For 6 films that contain silicon I computed ionisation energy, electron affinity and band gap at the PBE+D3(BJ) level in VASP. The table gives the values. The crystal structures were relaxed beforehand with LDA.

| crystal | crystal structure | film | ionisation energy (eV) | electron affinity (eV) | band gap (eV) |
|---|---|---|---|---|---|
| SiGe2C(11-20) | R3m | 3.5 Å | 4.8 | 4.1 | 0.71 |
| Si2GeN4(010) | P2_1/m | 4.4 Å | 5.8 | 5.1 | 0.73 |
| SiGe3(10-10) | P6_3mc | 10.2 Å, H-capped | 4.4 | 3.6 | 0.80 |
| SiGeSn2(11-20) | R3m | 8.4 Å, H-capped | 4.5 | 3.7 | 0.80 |
| SiC(110) | zinc blende | 9.2 Å, H-capped | 5.1 | 3.1 | 2.01 |
| MgSiO3(10-11) | R-3 | 15.6 Å | 5.5 | 2.0 | 3.45 |

- The band gap and the electron affinity tend to move in opposite directions: a larger band gap usually comes with a smaller electron affinity.
- Si2GeN4(010) and SiGe2C(11-20) are an exception. Si2GeN4(010) has the larger band gap (0.73 eV against 0.71 eV). Yet its electron affinity is larger, at 5.1 eV against 4.1 eV.
- Of all the crystals, MgSiO3(10-11) has the largest band gap, at 3.45 eV, and SiGe2C(11-20) has the smallest, at 0.71 eV.